## Table of computed maximum gap near the Fermi level and maximum shift of a host atom for point defects in crystals that contain silicon

For 15 point defects in crystals that contain silicon, the table reports the maximum gap near the Fermi level and maximum shift of a host atom. All entries come from PBE calculations that we run in VASP 6.6.1.

```
crystal        crystal structure                                                       defect  max. gap near the Fermi level (eV)  max. shift of a host atom (Å)
Si5GeN8                       Pm            Ge-on-Si antisite (site 2 of 5), cell of 28 atoms                                 3.9                           0.09
SiO2                        Ima2                                 Si vacancy, cell of 35 atoms                                 3.8                           0.56
Mg4SiGeO8                   P3m1                   Mg vacancy (site 2 of 2), cell of 27 atoms                                 3.6                           0.08
Mg2SiGeO6                     Cm          O vacancy (next to 1 Ge and 2 Mg), cell of 29 atoms                                 3.4                           0.24
SiSn3O8                     Cmmm                   O vacancy (next to 1 Si), cell of 23 atoms                                 1.8                           0.65
HfSiGe2Sn4O16               Fmmm                   Sn vacancy (site 2 of 2), cell of 23 atoms                                 1.4                           0.08
Hf3Si3N8                      R3                   N vacancy (next to 3 Si), cell of 27 atoms                                 1.2                           0.17
Mg2TiSiO6                     Cm                   O vacancy (next to 1 Si), cell of 29 atoms                                 0.9                           0.31
SiC                       P6_3mc                    C vacancy (site 1 of 2), cell of 31 atoms                                 0.9                           0.06
Si                         I-43m                             F interstitial, cell of 47 atoms                                 0.8                           0.76
SiGe                      Pmc2_1  Ge-on-Si antisite (next to 3 Ge and 1 Si), cell of 24 atoms                                 0.6                           0.05
Si4SnC5                      R3m                            Cu interstitial, cell of 31 atoms                                 0.5                           0.13
OsSi                       P2_13                                 Os vacancy, cell of 31 atoms                                 0.3                           0.21
SiGe3Sn2N8                    C2                   Ge vacancy (site 1 of 2), cell of 27 atoms                                 0.3                           0.29
Si2Sn                       Imm2         Si vacancy (next to 2 Si and 2 Sn), cell of 29 atoms                                 0.2                           0.36
```

The Ge-on-Si antisite in Si5GeN8 has the largest maximum gap near the Fermi level in the table (3.9 eV), and the Si vacancy in Si2Sn has the smallest maximum gap near the Fermi level (0.2 eV). No systematic connection between maximum gap near the Fermi level and maximum shift of a host atom appears in these data. For the 6 entries that contain oxygen, the average maximum gap near the Fermi level comes to 2.5 eV, while the remaining entries average 1.0 eV.